The rows hold 6 crystals of the NiAs type that contain tellurium. Their densities of states near the Fermi level are calculated values, obtained with PBE in CP2K. The structures were relaxed beforehand with PBEsol. Mean atomic masses follow from the formulas. They are not results of the calculations.

```json
[
  {"crystal": "PtTe", "mean atomic mass (u)": 161, "DOS within 0.2 eV of the Fermi level (states/eV per atom)": 0.6},
  {"crystal": "PdTe", "mean atomic mass (u)": 117, "DOS within 0.2 eV of the Fermi level (states/eV per atom)": 0.5},
  {"crystal": "RhTe", "mean atomic mass (u)": 115, "DOS within 0.2 eV of the Fermi level (states/eV per atom)": 0.6},
  {"crystal": "NiTe", "mean atomic mass (u)": 93, "DOS within 0.2 eV of the Fermi level (states/eV per atom)": 0.6},
  {"crystal": "TiTe", "mean atomic mass (u)": 88, "DOS within 0.2 eV of the Fermi level (states/eV per atom)": 0.7},
  {"crystal": "ScTe", "mean atomic mass (u)": 86, "DOS within 0.2 eV of the Fermi level (states/eV per atom)": 0.8}
]
```

Where the density of states near the Fermi level is higher, the mean atomic mass is mostly lower. Compare PtTe with PdTe. The density of states near the Fermi level is 0.6 states/eV per atom for PtTe and 0.5 states/eV per atom for PdTe. The mean atomic mass is 161 u and 117 u. So PtTe has the higher density of states near the Fermi level and yet the higher mean atomic mass.

For NiTe 0.6 states/eV per atom, PdTe 0.5 states/eV per atom, PtTe 0.6 states/eV per atom, the density of states near the Fermi level shows no steady trend down the group. At the top for density of states near the Fermi level stands ScTe, with 0.8 states/eV per atom. At the bottom stands PdTe, with 0.5 states/eV per atom.